Computed Debye temperature and phonon-limited resistivity at 300 K of crystals that contain hafnium

This table collects calculated values of Debye temperature and phonon-limited resistivity at 300 K for 20 crystals that contain hafnium. The calculations used PBEsol as implemented in the unnamed plane-wave code.

```
crystal     structure  elastic Debye temperature (K)  resistivity from phonons at 300 K (μΩ cm)
Hf3C2N         I4/mmm                          561.2                                       12.2
HfTaC2         P4/mmm                          574.8                                       14.9
HfTiN2            R3m                          463.4                                       22.7
HfTa2NbN4        Pmm2                          600.7                                       25.1
HfTa2C3        I4/mmm                          584.0                                       17.9
HfTiSi2Ge2       F222                          480.2                                       13.7
Hf2TiCN2        P-3m1                          604.7                                       22.6
Hf2TiC3        I4/mmm                          608.5                                       19.7
ZrHf2CN2         Imm2                          577.9                                       11.6
HfAlC2          P-6m2                          415.9                                       28.1
HfNb3CN3        Pm-3m                          623.6                                       33.9
Hf2TaC2N         P3m1                          545.2                                       28.9
Hf4O            Pm-3m                          317.1                                       19.5
HfTi3N2          Amm2                          560.1                                       25.3
Hf2AlC           R-3m                          399.1                                       16.1
HfNbN          P4/nmm                          433.5                                       24.5
Zr2HfC       P6_3/mmc                          377.6                                       27.2
HfTa3C4          Pmmm                          587.7                                       18.6
HfTi2C3         P-3m1                          715.2                                       14.0
HfTa3Al2C2       P3m1                          453.3                                       21.1
```

The Debye temperature and the phonon-limited resistivity at 300 K show no clear relation in this table. Hf3C2N and HfTi3N2 match closely in Debye temperature, at 561.2 K and 560.1 K respectively. Their phonon-limited resistivities at 300 K, 12.2 μΩ cm and 25.3 μΩ cm, do not. Of all crystals in the table, HfNb3CN3 has the highest phonon-limited resistivity at 300 K, at 33.9 μΩ cm. The lowest phonon-limited resistivity at 300 K belongs to ZrHf2CN2, at 11.6 μΩ cm. Of the crystals in the table, 3 contain niobium. Their phonon-limited resistivity at 300 K averages 27.8 μΩ cm, against 19.7 μΩ cm for the others.